Comparison of films that contain antimony by calculated surface energy, mean nearest-neighbour distance, work function and density of states near the Fermi level

The table collects the calculated surface energy, mean nearest-neighbour distance, work function and density of states near the Fermi level of 7 films that contain antimony, obtained with PBE as implemented in VASP.

| crystal | crystal structure | film | surface energy (J/m²) | mean nearest-neighbour distance (Å) | work function (eV) | DOS within 0.2 eV of the Fermi level (states/eV per atom) |
|---|---|---|---|---|---|---|
| Ba2Sb(100) | I4/mmm | 5.3 Å | 0.277 | 3.483 | 2.01 | 1.148 |
| PdBiSb(001) | P-1 | 19.0 Å | 0.334 | 2.790 | 3.94 | 0.516 |
| CuAuSb2(10-10) | P-3m1 | 15.1 Å | 0.351 | 2.688 | 4.35 | 0.334 |
| PtSb2(10-10) | P-3m1 | 13.8 Å | 0.592 | 2.667 | 4.51 | 0.489 |
| ZnInNiSb(11-20) | P3m1 | 6.4 Å | 0.755 | 2.556 | 4.50 | 0.681 |
| NiSb2(010) | Pnnm | 9.5 Å | 0.723 | 2.518 | 4.53 | 0.548 |
| AlNi2Sb(110) | Pmm2 | 9.6 Å | 0.584 | 2.437 | 4.42 | 0.457 |

In most cases, the surface energy is higher where the work function is larger. An exception to this tendency is provided by PtSb2(10-10) and ZnInNiSb(11-20): PtSb2(10-10) has the larger work function of the two (4.51 eV against 4.50 eV), yet its surface energy (0.592 J/m²) is lower than that of ZnInNiSb(11-20) (0.755 J/m²). For CuAuSb2(10-10) and AlNi2Sb(110), the work function is almost identical (4.35 eV against 4.42 eV), whereas the surface energy differs clearly (0.351 J/m² against 0.584 J/m²).